Below you will find 17 films with (111) faces. Their surface energy and mean nearest-neighbour distance were calculated with PBEsol, and Quantum ESPRESSO was the program used.

| crystal | crystal structure | film | surface energy (J/m²) | mean nearest-neighbour distance (Å) |
|---|---|---|---|---|
| Ag2O(111) | Pn-3m | 8.1 Å | 0.601 | 2.0450 |
| Co(111) | fcc | 8.0 Å | 2.432 | 2.3940 |
| W(111) | bcc | 4.6 Å | 3.870 | 2.4848 |
| Cu3Pd(111) | Cu3Au type | 4.2 Å | 1.702 | 2.5361 |
| Ru(111) | fcc | 15.2 Å | 2.815 | 2.6169 |
| PdTe2(111) | Pa-3 | 11.4 Å | 0.625 | 2.6709 |
| TiZn3(111) | Cu3Au type | 11.1 Å | 1.647 | 2.6763 |
| Pd(111) | fcc | 4.5 Å | 1.706 | 2.7450 |
| LiAu3(111) | Cu3Au type | 9.2 Å | 1.005 | 2.7950 |
| Ag3Pt(111) | Cu3Au type | 6.9 Å | 1.205 | 2.8003 |
| Ti3Au(111) | Cu3Au type | 11.6 Å | 2.019 | 2.8108 |
| Cd3Pd(111) | Cu3Au type | 4.8 Å | 0.749 | 2.8353 |
| Mg2Sn(111) | antifluorite | 3.9 Å | 0.570 | 2.8589 |
| CaCl2(111) | fluorite | 11.5 Å | 0.194 | 2.8606 |
| BaCl2(111) | fluorite | 8.4 Å | 0.197 | 3.1050 |
| Rb2Se(111) | antifluorite | 18.4 Å | 0.153 | 3.4367 |
| K(111) | bcc | 10.5 Å | 0.151 | 4.4133 |

The largest mean nearest-neighbour distance belongs to K(111), at 4.4133 Å. At the other end sits Ag2O(111), whose mean nearest-neighbour distance of 2.0450 Å is the smallest in the table. Next, compare mean nearest-neighbour distance and surface energy. In this table, a larger mean nearest-neighbour distance usually goes along with a lower surface energy. Exceptions do occur, such as Ti3Au(111) compared with Ag2O(111). With 2.8108 Å against 2.0450 Å, Ti3Au(111) has the larger mean nearest-neighbour distance, but its surface energy (2.019 J/m²) is higher than that of Ag2O(111) (0.601 J/m²). Compare Ti3Au(111) and CaCl2(111): their mean nearest-neighbour distance is nearly the same (2.8108 Å and 2.8606 Å), but their surface energy differs clearly (2.019 J/m² and 0.194 J/m²).